**Table of surface energy and density of states near the Fermi level for films with (110) faces that contain platinum**

For 12 films with (110) faces that contain platinum, the table gives the surface energy and density of states near the Fermi level calculated with PBEsol in VASP 6.6.1.

| crystal | crystal structure | film | surface energy (J/m²) | DOS within 0.2 eV of the Fermi level (states/eV per atom) |
|---|---|---|---|---|
| Al4Pt(110) | I4/m | 8.8 Å | 0.757 | 0.39 |
| NiPtSiGe(110) | P4mm | 9.5 Å | 0.774 | 0.25 |
| NiPtSi2(110) | P4mm | 6.9 Å | 0.993 | 0.28 |
| Al2NiPt(110) | P4/mmm | 8.4 Å | 1.460 | 0.49 |
| Al2Pt(110) | antifluorite | 10.4 Å | 1.522 | 0.46 |
| Zn2NiPt(110) | Pmmm | 6.4 Å | 1.611 | 0.50 |
| NiCu2Pt(110) | Pmm2 | 8.5 Å | 1.804 | 1.11 |
| VPtSi(110) | half-Heusler | 6.1 Å | 1.976 | 0.83 |
| FeNi2Pt(110) | Pmmm | 4.2 Å | 2.051 | 1.07 |
| PdPt(110) | P4/mmm | 5.8 Å | 2.116 | 1.91 |
| MnFeNiPt(110) | P4mm | 5.7 Å | 2.268 | 0.87 |
| CoNiPtRu(110) | P4mm | 3.7 Å | 2.680 | 1.51 |

The table shows a tendency for a higher surface energy to go along with a higher density of states near the Fermi level. Not every pair follows this. For MnFeNiPt(110), the surface energy is higher than for NiCu2Pt(110) (2.268 J/m² against 1.804 J/m²), but the density of states near the Fermi level is lower (0.87 states/eV per atom against 1.11 states/eV per atom). The 3 crystals that contain aluminium have a mean surface energy of 1.246 J/m², the others one of 1.808 J/m².